# Computed density and lattice parameter b of crystals of space group Immm that contain selenium

Gathered in the table are 11 crystals of space group Immm that contain selenium, together with their density and lattice parameter b as calculated with SIESTA using WC.

| crystal | density (g/cm³) | b (Å) |
|---|---|---|
| GaIn3Te3Se | 6.6 | 6.0853 |
| Al2GaInTe3Se | 5.8 | 5.8877 |
| ZnHg2TeSe2 | 9.1 | 5.6995 |
| Cd3TeSe2 | 7.1 | 5.8131 |
| Pb3TeSe2 | 8.2 | 6.2768 |
| MgHg2TeSe2 | 8.3 | 5.8088 |
| AlGaIn2Te3Se | 6.2 | 6.0003 |
| Ge2SnSe3 | 5.8 | 5.7802 |
| Hg2PbTeSe2 | 9.4 | 6.1385 |
| Al3GaTe3Se | 5.3 | 5.7793 |
| Sn3TeSe2 | 6.2 | 6.1408 |

At one end of the range of densities stands Hg2PbTeSe2 with 9.4 g/cm³, at the other Al3GaTe3Se with 5.3 g/cm³. Knowing the lattice parameter b of a crystal in this set says little about its density, since the two vary without any evident pattern. For the 3 crystals that contain mercury, the mean density comes to 8.9 g/cm³, and for the remaining crystals to 6.4 g/cm³.

Some of the crystals considered here exist only on paper, and calculations of this kind do not reveal whether all of them can be made.